Mean nearest-neighbour distance, surface energy, minimum direct gap and ionisation energy across films that contain magnesium

Below you'll find mean nearest-neighbour distance, surface energy, minimum direct gap and ionisation energy for 12 films that contain magnesium. These are calculated values (PBE, run in VASP).

| crystal | crystal structure | film | mean nearest-neighbour distance (Å) | surface energy (J/m²) | minimum direct gap (eV) | ionisation energy (eV) |
|---|---|---|---|---|---|---|
| MgZrN2(10-10) | R-3m | 3.7 Å | 2.0204 | 2.0 | 0.660 | 3.76 |
| MgGeN2(010) | Pna2_1 | 10.0 Å | 1.8924 | 1.6 | 2.068 | 5.48 |
| MgTi2O5(001) | Cmcm | 15.2 Å | 1.8693 | 1.1 | 2.551 | 6.11 |
| Mg3PN(100) | Pnma | 11.8 Å | 2.1812 | 1.0 | 1.155 | 3.40 |
| Mg2ZnCdO4(11-20) | P3m1 | 5.0 Å | 1.9588 | 1.0 | 1.740 | 5.62 |
| Mg2Zn3O5(100) | C2/m | 10.2 Å | 2.0762 | 1.0 | 1.616 | 5.15 |
| MgCdS2(11-20) | R-3m | 11.4 Å | 2.5385 | 0.7 | 0.858 | 5.19 |
| Mg2Ge(111) | antifluorite | 7.4 Å | 2.7348 | 0.6 | 0.733 | 3.40 |
| Mg2Pb(110) | antifluorite | 4.9 Å | 2.9866 | 0.5 | 0.259 | 3.64 |
| Mg2SeS(11-20) | P3m1 | 12.5 Å | 2.4587 | 0.4 | 2.988 | 6.32 |
| MgZnSeS(11-20) | R3m | 6.0 Å | 2.3766 | 0.4 | 2.461 | 5.98 |
| MgZnCd2Te4(010) | Cm | 6.9 Å | 2.7273 | 0.2 | 1.702 | 5.37 |

Crystals with a larger mean nearest-neighbour distance mostly have a lower surface energy, though not in every case. Mg2Ge(111) doesn't fit that tendency. Its mean nearest-neighbour distance is larger than that of Mg2SeS(11-20) (2.7348 Å against 2.4587 Å), yet its surface energy is higher (0.6 J/m² against 0.4 J/m²). Taking the 3 crystals that contain nitrogen as one group, their mean surface energy is 1.5 J/m², while the other crystals average 0.7 J/m².